Crystals of space group Cm that contain sulfur: volumes per atom

The table lists volumes per atom for 12 crystals of space group Cm that contain sulfur, calculated with PBE+D3(BJ) in GPAW 26.7.0. The mean atomic mass is not a calculated result. It follows from the chemical formula.

```
crystal     volume per atom (Å³)  mean atomic mass (u)
Pt2Se3S                     19.1                 109.9
Pt5Se7S3                    19.1                 108.3
Ta2Se3S                     20.7                 105.1
W4Se5S3                     18.9                 102.2
Sn4TeSe6S                   25.7                  92.4
MoTeS                       21.0                  85.2
ReW2S6                      17.1                  82.9
Ga4Te3SeS2                  23.5                  80.5
Ta2ReMoS8                   17.6                  75.0
NbMo2Se3S3                  18.6                  68.7
Ge5Se7S3                    21.4                  67.5
NbMo2S6                     17.3                  53.0
```

A relation between mean atomic mass and volume per atom cannot be made out from these values. Across the table, the volume per atom ranges from 17.1 Å³ for ReW2S6 to 25.7 Å³ for Sn4TeSe6S. Some of these crystals exist only on paper, and calculations of this kind do not show which of them can be made.